Computed work function and density of states near the Fermi level across films that contain germanium

Collected here are the work function and density of states near the Fermi level of 11 films that contain germanium, as obtained from PW91 calculations in GPAW 26.7.0. Before these calculations, all structures were relaxed with PBEsol.

```
crystal	crystal structure	film	work function (eV)	DOS within 0.2 eV of the Fermi level (states/eV per atom)
Si2GeC(11-20)	R3m	5.3 Å	4.9	0.469
NiPtSiGe(010)	Pmc2_1	11.8 Å	4.7	0.487
Fe6GeSn(0001)	–	8 Å, Ge at the surface	4.6	0.708
Ge4SnC(11-20)	P3m1	3.9 Å	4.5	0.711
NbGeSb(100)	P4/nmm	9.2 Å	4.4	0.669
WMoSi3Ge(110)	P4mm	9.1 Å	4.3	0.500
MoSiGe(110)	I4mm	11.5 Å	4.2	0.536
HfTiSi2Ge2(100)	C2	8.7 Å	4.1	0.458
Sr5Si5Ge3Sn2(11-20)	–	11 Å, Sn at the surface	3.4	0.450
Sr5Zn2Si5Ge3(11-20)	–	11 Å, Zn at the surface	3.3	0.436
Sr5Si5Ge3Pb2(11-20)	–	11 Å, Pb at the surface	3.3	0.441
```

On the whole, a larger work function goes with a higher density of states near the Fermi level in this table. For Si2GeC(11-20) and NbGeSb(100) the tendency does not hold. With 4.9 eV, the work function of Si2GeC(11-20) is larger than the 4.4 eV of NbGeSb(100), yet its density of states near the Fermi level, 0.469 states/eV per atom, is lower than 0.669 states/eV per atom. Further, the density of states near the Fermi level of NiPtSiGe(010) (0.487 states/eV per atom) is lower than that of Ge4SnC(11-20) (0.711 states/eV per atom), even though NiPtSiGe(010) has the larger work function of the two, with 4.7 eV against 4.5 eV. The 3 crystals that contain strontium have a mean work function of 3.3 eV, the others one of 4.5 eV.